We calculated the densities of states near the Fermi level of 9 crystals of space group R3m with revPBE, using SIESTA. The table collects the results. All structures were first relaxed with PBE. The calculations here then started from them. The column with the mean atomic mass needs no calculation. The formula fixes it.

```
crystal    mean atomic mass (u)  DOS within 0.2 eV of the Fermi level (states/eV per atom)
ZrMoCN                     53.3                                                       0.39
CrMoCN                     43.5                                                       0.41
MgIrP2                     69.6                                                       0.49
TaVMo2C4                   59.0                                                       0.51
MgRhP2                     47.3                                                       0.54
TiTaSiC                    67.2                                                       0.59
HfTaSiC                    99.9                                                       0.60
ZrTaSiC                    78.1                                                       0.63
Co3Cu2Pt3                 111.1                                                       0.77
```

The density of states near the Fermi level ranges from 0.39 states/eV per atom for ZrMoCN up to 0.77 states/eV per atom for Co3Cu2Pt3. Crystals with a higher mean atomic mass mostly have a higher density of states near the Fermi level too. MgRhP2 and MgIrP2 are one counterexample. The mean atomic mass of MgIrP2 (69.6 u) is higher than that of MgRhP2 (47.3 u), but the density of states near the Fermi level of MgIrP2 (0.49 states/eV per atom) is lower than that of MgRhP2 (0.54 states/eV per atom). If we group by whether the crystals contain molybdenum, the 3 that do average 0.44 states/eV per atom in density of states near the Fermi level, and the others 0.60 states/eV per atom. In TiTaSiC 0.59 states/eV per atom, ZrTaSiC 0.63 states/eV per atom, HfTaSiC 0.60 states/eV per atom, one element moves down its group, and the density of states near the Fermi level shows no steady trend.